The table lists the lattice parameter a and density of 14 crystals of space group P-6m2 that contain sulfur, as calculated with vdW-DF-cx in SIESTA. Unlike the other columns, the mean atomic mass is not calculated but taken from the formula.

```
crystal,a (Å),mean atomic mass (u),density (g/cm³)
HfMoTe2S2,3.3133,99.0,7.5
ZrMoTe2S2,3.3253,84.4,6.3
PtW3S8,3.1957,83.6,7.8
ReW3S8,3.1618,82.9,7.9
HfW3S8,3.2442,82.2,7.4
Na2Hg2CS,4.2913,81.9,6.7
TiMoTe2S2,3.3298,77.2,6.0
NbReMo2S8,3.2129,60.6,5.6
TaMo3S8,3.1963,60.4,5.6
NbWMo2S8,3.1984,60.4,5.6
HfNbMo2S8,3.2837,60.0,5.3
Nb3MoS8,3.2771,52.6,4.6
NbVMo2S8,3.1994,49.4,4.6
Ti3MoS8,3.2793,41.3,3.7
```

No clear connection between the density and the lattice parameter a can be seen among these crystals. For TiMoTe2S2 3.3298 Å, ZrMoTe2S2 3.3253 Å, HfMoTe2S2 3.3133 Å, where one element is replaced by the next one down its group, the lattice parameter a decreases at each step.